Computed formation energy, elastic constant C12 and elastic constant C44 for a set of crystals of space group P4/mmm that contain molybdenum

For 17 crystals of space group P4/mmm that contain molybdenum, the formation energy, elastic constant C12 and elastic constant C44 were calculated with MACE-MPA-0 using MACE 0.3.16, and the results are gathered in the following table. The column of mean atomic masses stands apart from the rest, as these values follow from the formula rather than from the calculations.

```
crystal    formation energy (eV/atom)  C12 (GPa)  C44 (GPa)  mean atomic mass (u)
ZrRu2Mo                         -0.12       92.2       39.3                  97.3
Co2AgMo                          0.46       97.6      102.8                  80.4
Ti2NiMo                         -0.28      115.5       35.5                  62.6
Nb5Mo3                          -0.10      128.8       22.1                  94.0
TiRu2Mo                         -0.29      146.1      107.8                  86.5
Co4Ni5Mo3                        0.03      164.2      110.5                  68.1
AlCu2Mo                         -0.01      164.3      112.8                  62.5
Co2RhMo                         -0.02      168.6      165.7                  79.2
CoMoSi2                         -0.26      182.1       67.2                  52.8
CoMoSi4                         -0.27      189.8       69.6                  44.5
Co2RuMo                          0.02      190.0      160.7                  78.7
CoRu2Mo                          0.03      198.1      169.9                  89.3
Al5Mo3                          -0.15      219.9       71.0                  52.8
ZrTi2MoN4                       -1.36      245.6       64.2                  42.4
VMoC2                           -0.14      295.0      126.0                  42.7
TiMoN2                          -0.98      305.8       38.7                  43.0
Ti2NbMoN4                       -1.17      310.3       47.2                  42.6
```

As a rough tendency, rather than a strict rule, the elastic constant C12 is lower for those crystals whose mean atomic mass is higher. The comparison between CoRu2Mo and Ti2NiMo does not fit this picture. The mean atomic mass of CoRu2Mo is 89.3 u, higher than the 62.6 u of Ti2NiMo, but the elastic constant C12 of CoRu2Mo is higher, at 198.1 GPa compared with 115.5 GPa. Within this set, Ti2NbMoN4 has the highest elastic constant C12, at 310.3 GPa, whereas ZrRu2Mo has the lowest elastic constant C12, at 92.2 GPa.